The table below lists the density, formation energy and mean nearest-neighbour distance of 11 crystals that contain zinc, calculated with MACE-MPA-0+D3(BJ) in MACE. Unlike the other columns, the mean atomic mass is taken from the formula rather than from the calculations.

<table>
<tr><th>crystal</th><th>density (g/cm³)</th><th>mean atomic mass (u)</th><th>formation energy (eV/atom)</th><th>mean nearest-neighbour distance (Å)</th></tr>
<tr><td>Mg3ZnSi2Ge2O12 (P1)</td><td>4.11</td><td>26.6</td><td>-2.552</td><td>1.76</td></tr>
<tr><td>Zn3BeCd4S8 (Pm)</td><td>4.42</td><td>57.0</td><td>-0.757</td><td>2.32</td></tr>
<tr><td>ZnIn2S4 (R3m)</td><td>4.43</td><td>60.5</td><td>-0.667</td><td>2.44</td></tr>
<tr><td>MgZnSi2O6 (R3)</td><td>4.48</td><td>24.2</td><td>-2.675</td><td>1.82</td></tr>
<tr><td>CdZnS2 (P6_3mc)</td><td>4.51</td><td>60.5</td><td>-0.745</td><td>2.38</td></tr>
<tr><td>Na4Zn2GeSnO8 (P-1)</td><td>5.08</td><td>33.9</td><td>-1.844</td><td>2.10</td></tr>
<tr><td>Zn2CdHgSeS3 (Pm)</td><td>5.54</td><td>77.4</td><td>-0.577</td><td>2.41</td></tr>
<tr><td>SrZn2O3 (Immm)</td><td>5.89</td><td>44.4</td><td>-2.038</td><td>2.12</td></tr>
<tr><td>Zn5Cd3O8 (Pm)</td><td>6.03</td><td>49.5</td><td>-1.397</td><td>2.02</td></tr>
<tr><td>Zn5Hg3O8 (Pm)</td><td>7.80</td><td>66.0</td><td>-1.085</td><td>2.04</td></tr>
<tr><td>ZnPb3O4 (P4mm)</td><td>8.48</td><td>93.9</td><td>-1.229</td><td>2.23</td></tr>
</table>

Of all entries, Zn2CdHgSeS3 has the highest formation energy, at -0.577 eV/atom, while MgZnSi2O6 has the lowest formation energy, at -2.675 eV/atom. Mean nearest-neighbour distance and formation energy follow each other loosely: the crystals with a larger mean nearest-neighbour distance are mostly those with a higher formation energy. A counterexample is given by SrZn2O3 and Zn5Cd3O8. Although SrZn2O3 has the larger mean nearest-neighbour distance (2.12 Å against 2.02 Å), a lower formation energy is obtained for it (-2.038 eV/atom against -1.397 eV/atom).